Below you'll find 16 crystals of three elements with their minimum direct gap and formation energy. These are calculated values. The method was PBE, run in GPAW. The mean atomic mass is simply taken from the composition.

| crystal | mean atomic mass (u) | minimum direct gap (eV) | formation energy (eV/atom) |
|---|---|---|---|
| GeSnN2 (P2_1/c) | 54.8 | 1.6 | 0.129 |
| InSbTe3 (Cc) | 123.9 | 0.7 | -0.133 |
| Pd2TeSe3 (P2_1) | 96.2 | 0.8 | -0.275 |
| Pb2TeSe (P4/mmm) | 155.2 | 0.2 | -0.451 |
| Cd3Te2Se (P3m1) | 111.9 | 0.2 | -0.504 |
| YGa3N4 (P3m1) | 44.3 | 1.5 | -0.557 |
| Zr3Sn3N8 (R-3m) | 53.0 | 1.8 | -0.562 |
| ZnCdSe2 (Pmc2_1) | 83.9 | 0.8 | -0.659 |
| NaBiSe2 (R-3m) | 97.5 | 1.3 | -0.736 |
| RbNa2S3 (Amm2) | 37.9 | 1.6 | -0.831 |
| Zn5CdO6 (P3m1) | 44.6 | 0.2 | -1.326 |
| HfWO5 (Pmn2_1) | 63.2 | 0.9 | -2.599 |
| ZrSi3O8 (P2/m) | 25.3 | 1.3 | -2.613 |
| Mg2Ti3O8 (C2/m) | 24.6 | 2.6 | -2.910 |
| LuNbO4 (P2_1) | 55.3 | 3.0 | -3.050 |
| YScO3 (P2/m) | 36.4 | 4.0 | -3.458 |

Crystals with a larger minimum direct gap mostly have a lower mean atomic mass. It is a tendency, not a strict rule. NaBiSe2 and Zn5CdO6 go against this. NaBiSe2 has the larger minimum direct gap, 1.3 eV against 0.2 eV. Yet its mean atomic mass is higher, 97.5 u against 44.6 u. Split the table by whether the crystals contain tellurium. The 4 that do average 0.5 eV in minimum direct gap, the others 1.7 eV.